Calculated density of states near the Fermi level and work function of films with (100) faces

For 8 films with (100) faces, the density of states near the Fermi level and work function were calculated with PBE, using CP2K, and are collected in the table. All structures had previously been relaxed using PBEsol.

```json
[
  {"crystal": "RuB2(100)", "crystal structure": "Pmmn", "film": "11.4 Å", "DOS within 0.2 eV of the Fermi level (states/eV per atom)": 0.26, "work function (eV)": 5.1},
  {"crystal": "InAu3(100)", "crystal structure": "Pmmn", "film": "4.7 Å", "DOS within 0.2 eV of the Fermi level (states/eV per atom)": 0.38, "work function (eV)": 4.7},
  {"crystal": "Cu2AuSn(100)", "crystal structure": "Ama2", "film": "4.3 Å", "DOS within 0.2 eV of the Fermi level (states/eV per atom)": 0.41, "work function (eV)": 4.5},
  {"crystal": "YCu2Ge2(100)", "crystal structure": "I4/mmm", "film": "4.0 Å", "DOS within 0.2 eV of the Fermi level (states/eV per atom)": 0.30, "work function (eV)": 4.2},
  {"crystal": "ZrAl3(100)", "crystal structure": "I4/mmm", "film": "4.0 Å", "DOS within 0.2 eV of the Fermi level (states/eV per atom)": 0.69, "work function (eV)": 4.1},
  {"crystal": "TaNbC2(100)", "crystal structure": "C2/m", "film": "11.0 Å", "DOS within 0.2 eV of the Fermi level (states/eV per atom)": 0.38, "work function (eV)": 4.0},
  {"crystal": "NbW(100)", "crystal structure": "Cmmm", "film": "11.2 Å", "DOS within 0.2 eV of the Fermi level (states/eV per atom)": 1.18, "work function (eV)": 3.8},
  {"crystal": "La2InNi2(100)", "crystal structure": "P4/mbm", "film": "7.5 Å", "DOS within 0.2 eV of the Fermi level (states/eV per atom)": 0.70, "work function (eV)": 2.6}
]
```

In general, the work function is smaller where the density of states near the Fermi level is higher. Not all crystals follow this pattern. For InAu3(100), the density of states near the Fermi level is 0.38 states/eV per atom and thus higher than the 0.30 states/eV per atom of YCu2Ge2(100), while the work function of InAu3(100) (4.7 eV) is larger than that of YCu2Ge2(100) (4.2 eV).